**The densities of states near the Fermi level of crystals of space group I4/mmm**

We look at the densities of states near the Fermi level of 14 crystals of space group I4/mmm. The numbers are calculated, not measured. The method is PBE, and the program is FLEUR. Before these calculations, all structures had been relaxed with PBEsol. Unlike the other columns, the mean atomic mass is not computed. It is taken from the formula.

| crystal | DOS within 0.2 eV of the Fermi level (states/eV per atom) | mean atomic mass (u) |
|---|---|---|
| ScCo2Si2 | 0.49 | 43.80 |
| CaNi2P2 | 0.43 | 43.88 |
| BaAl4 | 0.26 | 49.05 |
| YNi2Si2 | 0.61 | 52.49 |
| FeNi2 | 0.81 | 57.74 |
| CaNi2As2 | 0.49 | 61.46 |
| Zr2HfCN2 | 0.25 | 66.83 |
| Ru2Ge3 | 0.71 | 84.01 |
| LuRu2Si2 | 0.50 | 86.66 |
| SrRu2As2 | 0.34 | 87.92 |
| LaRu2As2 | 0.50 | 98.18 |
| BaMn2Bi2 | 0.93 | 133.03 |
| Pt2Si | 0.25 | 139.41 |
| LuFe2Pb2 | 0.69 | 140.21 |

In this table, knowing the density of states near the Fermi level of a crystal tells us little about its mean atomic mass.